The density and volume per atom given here for 9 crystals of space group C2/m that contain nickel are results of r2SCAN calculations run in the unnamed plane-wave code. The mean atomic mass is given by the composition and needs no calculation.

| crystal | density (g/cm³) | volume per atom (Å³) | mean atomic mass (u) |
|---|---|---|---|
| In2NiCu | 8.30 | 17.61 | 88.0 |
| Na4AlGaNi2F14 | 3.62 | 11.94 | 26.0 |
| NiCuPd2Sn4 | 8.88 | 18.93 | 101.2 |
| Sr2NiTeO6 | 5.19 | 14.64 | 45.8 |
| In2NiAu | 10.20 | 19.75 | 121.3 |
| Al7Ni | 3.45 | 14.90 | 30.9 |
| Fe3Ni2 | 8.35 | 11.33 | 57.0 |
| Al5Ni | 3.69 | 14.51 | 32.3 |
| In2NiAg | 8.35 | 19.71 | 99.1 |

Most crystals with a higher mean atomic mass also show a higher density. In2NiCu has a higher mean atomic mass than Fe3Ni2, 88.0 u against 57.0 u. Its density is nevertheless lower, 8.30 g/cm³ against 8.35 g/cm³. The density grows steadily along In2NiCu 8.30 g/cm³, In2NiAg 8.35 g/cm³, In2NiAu 10.20 g/cm³, where one element moves down its group.